### Table of Fermi velocity and volume per atom for crystals of space group I-4m2

What follows is a table of Fermi velocity and volume per atom for 11 crystals of space group I-4m2, computed with VASP at the PBEsol level. The mean atomic mass in the table is not a result of the calculations but follows directly from the chemical formula.

| crystal | mean Fermi velocity (×10⁵ m/s) | volume per atom (Å³) | mean atomic mass (u) |
|---|---|---|---|
| TaAl2Ir | 3.470 | 15.11 | 107 |
| NbAl2Ir | 3.249 | 15.12 | 85 |
| CoNiCuMo | 2.859 | 11.62 | 69 |
| InCuAg2 | 12.192 | 16.42 | 99 |
| MgGaCu2 | 8.659 | 13.86 | 55 |
| MgGaAu | 12.154 | 20.87 | 97 |
| TaAl2Co | 3.165 | 14.15 | 73 |
| SnBi | 11.035 | 30.00 | 164 |
| MnFePt2 | 3.078 | 13.62 | 125 |
| Ni2PdPt | 2.505 | 12.73 | 105 |
| AlCuAg2 | 10.060 | 14.81 | 77 |

Looking at the Fermi velocity and the volume per atom side by side, the two tend to increase together: a higher Fermi velocity mostly comes with a larger volume per atom. An example that runs the other way is InCuAg2, whose Fermi velocity of 12.192 ×10⁵ m/s is higher than the 11.035 ×10⁵ m/s of SnBi, while its volume per atom, 16.42 Å³, is smaller than the 30.00 Å³ found for SnBi. The Fermi velocity ranges from 2.505 ×10⁵ m/s for Ni2PdPt up to 12.192 ×10⁵ m/s for InCuAg2.